Each row of the table is one of 16 films with (001) faces. The work function, surface energy and mean nearest-neighbour distance are given for each. The calculations used PBEsol and were run in VASP.

```json
[
  {"crystal": "ZrB12(001)", "crystal structure": "Fm-3m", "film": "7.4 Å", "work function (eV)": 5.4, "surface energy (J/m²)": 4.0, "mean nearest-neighbour distance (Å)": 1.7414},
  {"crystal": "NiRuMo(001)", "crystal structure": "C2/m", "film": "6.0 Å", "work function (eV)": 5.0, "surface energy (J/m²)": 3.3, "mean nearest-neighbour distance (Å)": 2.4604},
  {"crystal": "Ti2CrN3(001)", "crystal structure": "Immm", "film": "13.2 Å", "work function (eV)": 3.4, "surface energy (J/m²)": 2.8, "mean nearest-neighbour distance (Å)": 2.0293},
  {"crystal": "Ni(001)", "crystal structure": "fcc", "film": "6.9 Å", "work function (eV)": 5.0, "surface energy (J/m²)": 2.6, "mean nearest-neighbour distance (Å)": 2.4070},
  {"crystal": "TiNiGe(001)", "crystal structure": "Pnma", "film": "10.6 Å", "work function (eV)": 4.0, "surface energy (J/m²)": 2.6, "mean nearest-neighbour distance (Å)": 2.4247},
  {"crystal": "Nb(001)", "crystal structure": "bcc", "film": "19.6 Å", "work function (eV)": 3.7, "surface energy (J/m²)": 2.6, "mean nearest-neighbour distance (Å)": 2.7907},
  {"crystal": "AlCo(001)", "crystal structure": "P2_13", "film": "4.5 Å", "work function (eV)": 4.2, "surface energy (J/m²)": 2.2, "mean nearest-neighbour distance (Å)": 2.3331},
  {"crystal": "TiSi2(001)", "crystal structure": "Cmcm", "film": "7.1 Å", "work function (eV)": 4.5, "surface energy (J/m²)": 1.9, "mean nearest-neighbour distance (Å)": 2.4533},
  {"crystal": "PtGe(001)", "crystal structure": "Pnma", "film": "6.1 Å", "work function (eV)": 4.7, "surface energy (J/m²)": 1.3, "mean nearest-neighbour distance (Å)": 2.4985},
  {"crystal": "Au(001)", "crystal structure": "fcc", "film": "12.4 Å", "work function (eV)": 5.2, "surface energy (J/m²)": 1.2, "mean nearest-neighbour distance (Å)": 2.8680},
  {"crystal": "PdSb2(001)", "crystal structure": "Pa-3", "film": "9.7 Å", "work function (eV)": 4.3, "surface energy (J/m²)": 0.7, "mean nearest-neighbour distance (Å)": 2.6251},
  {"crystal": "NiPt2Te3(001)", "crystal structure": "C2/m", "film": "7.6 Å", "work function (eV)": 4.7, "surface energy (J/m²)": 0.6, "mean nearest-neighbour distance (Å)": 2.4770},
  {"crystal": "GaAlP2(001)", "crystal structure": "Pmmn", "film": "7.2 Å", "work function (eV)": 5.1, "surface energy (J/m²)": 0.6, "mean nearest-neighbour distance (Å)": 2.4349},
  {"crystal": "In(001)", "crystal structure": "I-43d", "film": "3.9 Å", "work function (eV)": 4.3, "surface energy (J/m²)": 0.6, "mean nearest-neighbour distance (Å)": 2.9753},
  {"crystal": "Na2CdFeAs2(001)", "crystal structure": "P-4m2", "film": "14.4 Å", "work function (eV)": 2.4, "surface energy (J/m²)": 0.2, "mean nearest-neighbour distance (Å)": 2.7731},
  {"crystal": "ZnSnSb2(001)", "crystal structure": "P-4m2", "film": "14.1 Å", "work function (eV)": 4.6, "surface energy (J/m²)": 0.2, "mean nearest-neighbour distance (Å)": 2.8696}
]
```

In this set, In(001) has the largest mean nearest-neighbour distance: 2.9753 Å. ZrB12(001) lies at the other end, with 1.7414 Å. The mean nearest-neighbour distance and the surface energy tend to move in opposite directions in this table. A crystal with a larger mean nearest-neighbour distance will most often have a lower surface energy. A few may break the pattern.

Here is a case that breaks the rule. Nb(001) has a mean nearest-neighbour distance of 2.7907 Å, GaAlP2(001) one of 2.4349 Å. So the mean nearest-neighbour distance is larger for Nb(001). Its surface energy is 2.6 J/m², though, and that is higher than 0.6 J/m² for GaAlP2(001). A further case is NiRuMo(001) versus AlCo(001). NiRuMo(001) has the larger mean nearest-neighbour distance, 2.4604 Å compared with 2.3331 Å. Even so, its surface energy is higher. It comes to 3.3 J/m², while AlCo(001) has 2.2 J/m². Take NiRuMo(001) and NiPt2Te3(001). By mean nearest-neighbour distance they are almost twins, at 2.4604 Å and 2.4770 Å. By surface energy they differ clearly, at 3.3 J/m² and 0.6 J/m².